## Table of maximum zone-centre phonon frequency without LO shift, lattice parameter a and minimum optical phonon frequency for crystals with the cubic perovskite structure

This table gives maximum zone-centre phonon frequency without LO shift, lattice parameter a and minimum optical phonon frequency for 6 crystals with the cubic perovskite structure. They were computed in UPET 0.3.1 at the PET-OMat-S+D3(BJ) level.

| crystal | max. phonon at Γ, no LO shift (cm⁻¹) | a (Å) | min. optical phonon at Γ (cm⁻¹) |
|---|---|---|---|
| BaTiO3 | 463.88 | 4.01 | -219.18 |
| PbTiO3 | 480.43 | 3.94 | -167.83 |
| BaZrO3 | 487.97 | 4.21 | 109.05 |
| SrTiO3 | 529.51 | 3.92 | -79.94 |
| CaTiO3 | 583.98 | 3.86 | -130.32 |
| CaLiH3 | 1314.58 | 3.55 | 313.21 |

- At 4.21 Å, the lattice parameter a of BaZrO3 is the largest in the table. The smallest is that of CaLiH3, at 3.55 Å.
- A larger lattice parameter a is, as a rule, accompanied by a lower maximum zone-centre phonon frequency without LO shift.
- The tendency does not hold for BaZrO3 and BaTiO3. Although the lattice parameter a of BaZrO3, 4.21 Å, is larger than that of BaTiO3, 4.01 Å, its maximum zone-centre phonon frequency without LO shift of 487.97 cm⁻¹ is higher than the 463.88 cm⁻¹ of BaTiO3.
- Down one group, the lattice parameter a rises at each step: CaTiO3 3.86 Å, SrTiO3 3.92 Å, BaTiO3 4.01 Å.

In this table, a negative phonon frequency stands for an imaginary one and indicates that the structure is unstable as given.